## Calculated distance to the site's neighbours and change in volume per atom of point defects in crystals that contain arsenic

We consider 6 point defects in crystals that contain arsenic. For each of them, distance to the site's neighbours and change in volume per atom were calculated with optB88-vdW, using CP2K.

<table>
<tr><th>crystal</th><th>crystal structure</th><th>defect</th><th>mean distance to neighbours (Å)</th><th>change in volume (%)</th></tr>
<tr><td>AlGa2As3</td><td>P3m1</td><td>Zn-doped, cell of 36 atoms</td><td>2.488</td><td>0.0</td></tr>
<tr><td>PdAs2</td><td>Pa-3</td><td>Cu-doped, cell of 24 atoms</td><td>2.535</td><td>-0.3</td></tr>
<tr><td>GaIn5As4P2</td><td>Cm</td><td>Al-doped, cell of 24 atoms</td><td>2.468</td><td>-2.2</td></tr>
<tr><td>K2SnAs2S6</td><td>P-3</td><td>Cd-doped, cell of 33 atoms</td><td>2.590</td><td>0.3</td></tr>
<tr><td>In2SbAs</td><td>I-42d</td><td>S-doped, cell of 32 atoms</td><td>2.721</td><td>0.3</td></tr>
<tr><td>As2Te3</td><td>P-1</td><td>Bi-doped, cell of 50 atoms</td><td>3.059</td><td>1.1</td></tr>
</table>

Next we compare the change in volume per atom with the distance to the site's neighbours. Crystals with a larger change in volume per atom mostly have a larger distance to the site's neighbours as well. An exception to the trend: Zn-doped AlGa2As3 has a larger change in volume per atom than Cu-doped PdAs2 (0.0 % against -0.3 %), but a smaller distance to the site's neighbours (2.488 Å against 2.535 Å). For Bi-doped As2Te3 the distance to the site's neighbours is 3.059 Å, the largest value in the table. For Al-doped GaIn5As4P2 it is 2.468 Å, the smallest value.